**Crystals that contain cobalt: formation energy, volume per atom and net spin moment per atom**

For 11 crystals that contain cobalt, the formation energy, volume per atom and net spin moment per atom were calculated with PBE using VASP, and the results are given below. The mean atomic mass is taken from the formula rather than from the calculations.

| crystal | mean atomic mass (u) | formation energy (eV/atom) | volume per atom (Å³) | net moment per atom (μB) |
|---|---|---|---|---|
| YCo9Si4 (I4/mcm) | 52.26 | -0.491 | 12.08 | 0.4 |
| Mg2CdCo3O6 (P3m1) | 36.15 | -1.329 | 10.19 | 0.8 |
| TiGaCoNi (P4mm) | 58.80 | -0.419 | 12.88 | 0.2 |
| BaCoSi (P2_1/c) | 74.78 | -0.145 | 25.12 | 0.0 |
| Fe2Co2NiPt (Amm2) | 80.55 | -0.036 | 12.16 | 1.7 |
| Mg2Co3GeO6 (P3m1) | 32.84 | -1.274 | 10.14 | 0.8 |
| Zr5Co3B (P6_3/mcm) | 71.53 | -0.256 | 16.65 | 0.0 |
| V2CoP2 (Pnnm) | 44.55 | -0.525 | 12.39 | 0.0 |
| Zn2Al3Co8 (R3c) | 52.55 | -0.110 | 12.04 | 0.8 |
| V5Fe3CoSb4 (R3m) | 74.48 | -0.114 | 15.65 | 0.0 |
| Co2PbBi3 (Pnnm) | 158.67 | 0.264 | 23.92 | 0.0 |

Of all entries, Co2PbBi3 has the highest formation energy (0.264 eV/atom) and Mg2CdCo3O6 the lowest (-1.329 eV/atom). Across the table, the formation energy tends to be higher in crystals whose mean atomic mass is higher. The tendency does not hold for BaCoSi and Zn2Al3Co8. Although the mean atomic mass of BaCoSi, 74.78 u, is higher than that of Zn2Al3Co8, 52.55 u, its formation energy of -0.145 eV/atom is lower than the -0.110 eV/atom of Zn2Al3Co8. PBE tends to overestimate volumes slightly, which makes the calculated densities slightly too low.